Crystals that contain zirconium: formation energy and density of states near the Fermi level

Here are 8 crystals that contain zirconium, each with its formation energy and density of states near the Fermi level as calculated by PBEsol. The calculations were run in GPAW.

| crystal | structure | formation energy (eV/atom) | DOS within 0.2 eV of the Fermi level (states/eV per atom) |
|---|---|---|---|
| Zr3Cu | Cu3Au type | 0.02 | 1.226 |
| ZrHg3 | Cu3Au type | −0.21 | 0.840 |
| ZrPb3 | I4/mmm | 0.00 | 0.615 |
| ZrSnSe4 | P-4m2 | −0.67 | 0.207 |
| ZrNbPb2O6 | P4mm | −2.27 | 0.436 |
| ZrTeO | I-4m2 | −1.15 | 0.193 |
| ZrWSi4 | F222 | −0.48 | 0.305 |
| ZrNb3C2 | Cm | −0.57 | 0.689 |

No crystal here exceeds Zr3Cu in density of states near the Fermi level, which reaches 1.226 states/eV per atom, and none falls below ZrTeO, at 0.193 states/eV per atom. Crystals with a higher formation energy tend to have a higher density of states near the Fermi level as well. Compare ZrSnSe4 and ZrNbPb2O6: the formation energy is higher for ZrSnSe4 (−0.67 eV/atom, against −2.27 eV/atom), while the density of states near the Fermi level is lower (0.207 states/eV per atom, against 0.436 states/eV per atom).